Calculated values for crystals that contain zirconium, formation energy, volume per atom and maximum zone-centre phonon frequency without LO shift

For 13 crystals that contain zirconium we calculated the formation energy, volume per atom and maximum zone-centre phonon frequency without LO shift with PET-MAD-S 1.6, using UPET. The results are collected in the table below.

```
crystal     structure  formation energy (eV/atom)  volume per atom (Å³)  max. phonon at Γ, no LO shift (cm⁻¹)
Zr2Si3Ge5         R3m                        0.14                  24.0                                 392.3
ZrHf          WC type                        0.00                  23.0                                 135.7
ZrAg5          P4/mmm                       -0.01                  18.3                                 176.2
Zr2SiC           Pmm2                       -0.32                  16.9                                 401.6
ZrTi2MoSi4       Pmmm                       -0.38                  15.4                                 417.7
Zr2ZnPd       Heusler                       -0.41                  18.5                                 179.6
ZrWC             P3m1                       -0.42                  14.3                                 612.6
ZrTi2NbSi4       Pmm2                       -0.49                  16.0                                 391.9
Zr4GeAs7           Pm                       -0.92                  19.3                                 251.0
Zr2NbRuN4        Cmmm                       -1.10                  11.2                                 563.0
Ba2ZrHfTe6      P-3m1                       -1.40                  34.7                                 205.8
Zr3HfC2N2          Cm                       -1.60                  12.5                                 606.1
ZrTi2N3        I4/mmm                       -1.93                  10.6                                 564.8
```

The table shows an inverse tendency between maximum zone-centre phonon frequency without LO shift and volume per atom. A higher maximum zone-centre phonon frequency without LO shift mostly comes with a smaller volume per atom. Zr2Si3Ge5 and ZrAg5 go against this tendency. The maximum zone-centre phonon frequency without LO shift of Zr2Si3Ge5 (392.3 cm⁻¹) is higher than that of ZrAg5 (176.2 cm⁻¹), yet its volume per atom (24.0 Å³) is larger than the volume per atom of ZrAg5 (18.3 Å³). ZrWC and Zr2NbRuN4 are a further exception. The maximum zone-centre phonon frequency without LO shift is higher for ZrWC (612.6 cm⁻¹) than for Zr2NbRuN4 (563.0 cm⁻¹), but the volume per atom does not follow, since 14.3 Å³ for ZrWC is larger than 11.2 Å³ for Zr2NbRuN4. The maximum zone-centre phonon frequency without LO shift spans a range from 135.7 cm⁻¹ for ZrHf up to 612.6 cm⁻¹ for ZrWC.